Calculations with WC, run in GPAW, supplied the density of states near the Fermi level and Fermi velocity of the 9 elemental crystals collected in the table below. These calculations started from structures already relaxed with PBEsol.

| crystal | DOS within 0.2 eV of the Fermi level (states/eV per atom) | mean Fermi velocity (×10⁵ m/s) |
|---|---|---|
| Ag (P6_3/mmc) | 0.27 | 13.503 |
| Cu (fcc) | 0.29 | 11.019 |
| Si (I4_1/amd) | 0.36 | 12.498 |
| In (I4/mmm) | 0.44 | 15.161 |
| W (bcc) | 0.45 | 8.252 |
| Fe (fcc) | 1.61 | 3.787 |
| Ni (fcc) | 1.64 | 2.845 |
| Pt (fcc) | 1.80 | 4.316 |
| Pd (fcc) | 2.11 | 2.951 |

Of all the crystals listed, In has the highest Fermi velocity, namely 15.161 ×10⁵ m/s, and Ni the lowest, namely 2.845 ×10⁵ m/s. There is a general trend linking the two properties. Crystals whose density of states near the Fermi level is higher mostly have a Fermi velocity that is lower. Not every crystal follows suit. Although In exceeds Cu in density of states near the Fermi level, with 0.44 states/eV per atom against 0.29 states/eV per atom, its Fermi velocity of 15.161 ×10⁵ m/s is higher than that of Cu, which is 11.019 ×10⁵ m/s.